Calculated lattice parameter c and transverse speed of sound of crystals of the WC type

The table lists 6 crystals of the WC type. For each, it gives the lattice parameter c and transverse speed of sound. The values were calculated with PET-MAD-S 1.6 in UPET 0.3.1.

```
crystal  c (Å)  transverse speed of sound (km/s)
AuPt      4.87                              1.29
AlAg      4.47                              2.08
WN        2.88                              2.87
HfS       3.44                              3.21
WP        3.19                              3.26
NbN       2.88                              4.91
```

We saw a tendency in the table. Where the lattice parameter c was larger, the transverse speed of sound was mostly lower. Compare WP with WN. The lattice parameter c of WP was 3.19 Å, that of WN was 2.88 Å. The transverse speed of sound came to 3.26 km/s and 2.87 km/s. So the transverse speed of sound of WP was higher, against the tendency. The transverse speed of sound ranged from 1.29 km/s for AuPt to 4.91 km/s for NbN.